### Crystals that contain arsenic: shear modulus, mean nearest-neighbour distance and Debye temperature

Here we look at 11 crystals that contain arsenic. Their shear modulus, mean nearest-neighbour distance and Debye temperature were calculated with PET-MAD-S 1.6, using UPET 0.3.1, and are collected in the table.

| crystal | structure | shear modulus (GPa) | mean nearest-neighbour distance (Å) | elastic Debye temperature (K) |
|---|---|---|---|---|
| NbAs | I4_1md | 85.9 | 2.620 | 419.08 |
| Ga3In2As3N2 | C2 | 47.4 | 2.163 | 348.60 |
| Al7AsP6 | Cm | 46.6 | 2.376 | 512.74 |
| Al5In2SbAsP5 | Cm | 37.4 | 2.421 | 371.42 |
| Al3SbAsP | Imm2 | 36.8 | 2.473 | 369.24 |
| Ga6Sb3As2P | Cm | 35.6 | 2.480 | 292.41 |
| Ga6SbAs3N2 | P3m1 | 33.9 | 2.220 | 303.92 |
| Al2In4As5N | Cm | 30.5 | 2.369 | 278.89 |
| GaInBiAs | R3m | 25.9 | 2.577 | 213.20 |
| AlIn4Sb2As3 | Cm | 25.4 | 2.614 | 234.01 |
| Ba2SnAs2 | Cmc2_1 | 18.5 | 2.945 | 190.33 |

- If we order the crystals by shear modulus, the Debye temperature mostly increases along the list as well.
- A case that runs against it is Ga3In2As3N2, whose shear modulus of 47.4 GPa exceeds the 37.4 GPa of Al5In2SbAsP5, while its Debye temperature of 348.60 K is lower than the value for Al5In2SbAsP5, 371.42 K.
- Look at Ga3In2As3N2 (shear modulus 47.4 GPa, Debye temperature 348.60 K) and Al7AsP6 (shear modulus 46.6 GPa, Debye temperature 512.74 K): close in the one, clearly apart in the other.